## Crystals of three elements: mean nearest-neighbour distance and shear modulus

Values of mean nearest-neighbour distance and shear modulus for 6 crystals of three elements are given below. They were calculated with UPET 0.3.1 at the PET-OMat-S level.

| crystal | structure | mean nearest-neighbour distance (Å) | shear modulus (GPa) |
|---|---|---|---|
| TlFe3S3 | P6_3/m | 2.4456 | 9 |
| AlGaH6 | Imma | 1.7395 | 29 |
| MoSi3C4 | P-43m | 1.9286 | 101 |
| Al2GaN3 | I-4m2 | 1.9155 | 118 |
| Re3MoO12 | Cmmm | 1.8900 | 125 |
| Sc2AlN3 | P-3m1 | 2.1730 | 136 |

In this table the mean nearest-neighbour distance and the shear modulus show no clear relation.